Calculated maximum atomic spin moment and density of states near the Fermi level of point defects in crystals that contain platinum

Using PBEsol as implemented in SIESTA, the maximum atomic spin moment and density of states near the Fermi level were calculated for 8 point defects in crystals that contain platinum. The results are shown below. The structures were not relaxed with the same method: that step was done earlier with PBE.

```
crystal    crystal structure                            defect  max. spin moment of an atom (μB)  DOS within 0.4 eV of the Fermi level (states/eV per atom)
MnPtSb          half-Heusler      Pt vacancy, cell of 23 atoms                             4.008                                                       0.34
Mn3Co3Pt2               P4mm                          12.5% Au                             3.646                                                       1.04
FePt                    R-3m      Pt vacancy, cell of 31 atoms                             2.966                                                       0.97
TaFeNiPt                P4mm                          12.5% Pd                             2.930                                                       0.94
Fe4PdPt3                Cmmm                          16.7% Ni                             2.921                                                       0.75
Fe5Ni4Pt                Pmmm                          12.5% Co                             2.806                                                       0.81
Al3CuPt                P-3m1        Co-doped, cell of 30 atoms                             1.568                                                       0.30
VPt3              Cu3Au type  H interstitial, cell of 33 atoms                             1.547                                                       1.02
```

- Looking down the density of states near the Fermi level column, the largest value belongs to Mn3Co3Pt2 with 12.5% Au (1.04 states/eV per atom) and the smallest to Co-doped Al3CuPt (0.30 states/eV per atom).
- For this set, the maximum atomic spin moment and the density of states near the Fermi level appear to be unrelated.
- Look at Co-doped Al3CuPt (maximum atomic spin moment 1.568 μB, density of states near the Fermi level 0.30 states/eV per atom) and the H interstitial in VPt3 (maximum atomic spin moment 1.547 μB, density of states near the Fermi level 1.02 states/eV per atom): close in the one, clearly apart in the other.